**Change in volume per atom and distance to the site's neighbours of point defects in crystals that contain palladium**

Here we look at 9 point defects in crystals that contain palladium. For each one, PBEsol calculations in the unnamed code gave the change in volume per atom and distance to the site's neighbours shown in the table.

| crystal | crystal structure | defect | change in volume (%) | mean distance to neighbours (Å) |
|---|---|---|---|---|
| TiPd3 | P6_3/mmc | Co-doped, cell of 48 atoms | −0.61 | 2.68 |
| Ti3Pd5 | P4/mmm | Nb-doped, cell of 32 atoms | 0.49 | 2.91 |
| LuPd3 | Cu3Au type | Pt-doped, cell of 32 atoms | 0.03 | 2.84 |
| Co3PdSi3Ge | R3 | 16.7% Al | 4.93 | 2.65 |
| CaPdBN | P4/nmm | Sr-doped, cell of 64 atoms | 0.58 | 2.66 |
| Ti2Pd | I4/mmm | 20% Pt | −0.06 | 2.71 |
| ThAl8Pd4 | I4/mmm | 25% Zn | 0.27 | 2.70 |
| PdS | P4_2/m | In-doped, cell of 32 atoms | 2.28 | 2.57 |
| NiPd2IrGe2 | P4/nmm | 12.5% In | 2.45 | 2.59 |

Start with the extremes: the change in volume per atom is largest for Co3PdSi3Ge with 16.7% Al, at 4.93 %, and smallest for Co-doped TiPd3, at −0.61 %. Crystals with a larger change in volume per atom mostly have a smaller distance to the site's neighbours. An exception is Nb-doped Ti3Pd5: its change in volume per atom is larger than that of Co-doped TiPd3 (0.49 % against −0.61 %), yet its distance to the site's neighbours is larger (2.91 Å against 2.68 Å). The same happens with Co3PdSi3Ge with 16.7% Al and In-doped PdS: the change in volume per atom of Co3PdSi3Ge with 16.7% Al is larger (4.93 % against 2.28 %), but its distance to the site's neighbours of 2.65 Å is larger than the 2.57 Å of In-doped PdS. Mean change in volume per atom: −0.06 % for the 3 crystals that contain titanium, 1.76 % for all others.